Results for films with (110) faces: ionisation energy, minimum direct gap and electron affinity

For 8 films with (110) faces, the ionisation energy, minimum direct gap and electron affinity were calculated with WC in GPAW 26.7.0. The results follow. The geometries come from an earlier relaxation with r2SCAN.

| crystal | crystal structure | film | ionisation energy (eV) | minimum direct gap (eV) | electron affinity (eV) |
|---|---|---|---|---|---|
| BeS(110) | zinc blende | 15.5 Å | 6.44 | 4.4 | 2.233 |
| LiSi2N3(110) | Cmc2_1 | 4.6 Å | 5.19 | 3.5 | 1.896 |
| CsTlICl(110) | P4mm | 6.8 Å | 5.01 | 3.4 | 1.588 |
| TiO2(110) | I4_1/amd | 4.0 Å | 6.01 | 1.9 | 4.153 |
| Ga2InP3(110) | Cmc2_1 | 7.7 Å | 5.55 | 1.9 | 3.756 |
| GaAs(110) | zinc blende | 6.0 Å | 5.05 | 0.9 | 4.803 |
| Mg2Si(110) | antifluorite | 4.5 Å | 3.81 | 0.6 | 3.222 |
| TiRuTe(110) | half-Heusler | 8.6 Å | 4.09 | 0.3 | 3.827 |

- Crystals with a larger minimum direct gap tend to have a higher ionisation energy as well.
- The trend does not hold for LiSi2N3(110) against TiO2(110). Although LiSi2N3(110) has a larger minimum direct gap, 3.5 eV compared with 1.9 eV, its ionisation energy of 5.19 eV is lower than the 6.01 eV of TiO2(110).
- At the two ends of the range in ionisation energy stand BeS(110), with 6.44 eV, and Mg2Si(110), with 3.81 eV.